## Calculated volume per atom, density and refractive index at 193 nm of crystals of three elements

The table below lists the volume per atom, density and refractive index at 193 nm of 6 crystals of three elements, as calculated with PBEsol in VASP. No calculation enters the mean atomic mass, which is determined by the formula of each crystal.

| crystal | structure | mean atomic mass (u) | volume per atom (Å³) | density (g/cm³) | refractive index at 193 nm |
|---|---|---|---|---|---|
| Ta2PdO6 | Cmmm | 63 | 11.79 | 8.831 | 1.784 |
| VAuO3 | R-3 | 59 | 11.82 | 8.313 | 1.915 |
| TiAlCu6 | Pmm2 | 57 | 12.21 | 7.754 | 1.173 |
| ZnGeO3 | R3c | 37 | 9.58 | 6.448 | 2.301 |
| CrW3O12 | I4mm | 50 | 13.55 | 6.091 | 1.000 |
| Ca2GeO4 | I4/mmm | 31 | 11.65 | 4.415 | 2.470 |

Of all entries, the refractive index at 193 nm is highest for Ca2GeO4 and lowest for CrW3O12, the values being 2.470 and 1.000 respectively. The refractive index at 193 nm and the volume per atom tend to move in opposite directions: where the refractive index at 193 nm is higher, the volume per atom is mostly smaller. The tendency does not hold for VAuO3 and Ta2PdO6. With a refractive index at 193 nm of 1.915, VAuO3 exceeds Ta2PdO6 (1.784) in this respect, but its volume per atom of 11.82 Å³ is larger than that of Ta2PdO6, which is 11.79 Å³.